This table holds calculated values, not measured ones: the volume per atom, maximum zone-centre phonon frequency without LO shift and Young's modulus of 16 crystals of space group C2/m, obtained with SevenNet-l3i5 in SevenNet. Unlike the other columns, the mean atomic mass follows from the formula alone.

```
crystal     volume per atom (Å³)  max. phonon at Γ, no LO shift (cm⁻¹)  mean atomic mass (u)  Young's modulus (GPa)
Sc5Ga2N7                   11.09                                   650                  33.0                 284.93
Co4Ir                      11.67                                   309                  85.6                 268.35
Co5Ir                      11.60                                   306                  81.1                 244.92
YAl3O6                     11.73                                   846                  26.6                 184.48
Cu2PdPt                    13.89                                   211                 107.1                 153.53
Ca2BiSbO6                  14.39                                   650                  50.7                 129.86
HfMo4N5                    10.88                                   609                  63.2                 126.20
Zr6As5C                    19.37                                   524                  77.8                 117.11
MnRu5Sn6                   19.77                                   233                 106.0                  98.26
Hf4ZnPt                    19.84                                   161                 162.4                  81.26
Zn2CuSnO4                  13.39                                   589                  47.1                  74.27
NiCuPd2Sn4                 19.43                                   215                 101.2                  45.33
NiPdTe4                    24.22                                   198                 112.6                  42.43
CaLaPd4As4                 19.73                                   232                  90.4                  34.51
Ba2PbBiS6                  27.99                                   255                  88.3                  23.41
LiAu7O4                    16.71                                   652                 120.8                  19.33
```

I find the highest maximum zone-centre phonon frequency without LO shift for YAl3O6, 846 cm⁻¹, and the lowest for Hf4ZnPt, 161 cm⁻¹. As a tendency, the maximum zone-centre phonon frequency without LO shift falls as the mean atomic mass rises in this table. LiAu7O4 and Co5Ir go against this: with 120.8 u against 81.1 u, LiAu7O4 has the higher mean atomic mass, while its maximum zone-centre phonon frequency without LO shift (652 cm⁻¹) is higher than that of Co5Ir (306 cm⁻¹). If I take the 4 crystals that contain oxygen, their maximum zone-centre phonon frequencies without LO shift average 684 cm⁻¹. For the rest of the table the average is 325 cm⁻¹.

Keep in mind that some of these crystals exist only on paper, and that these calculations do not show whether all of them can be made.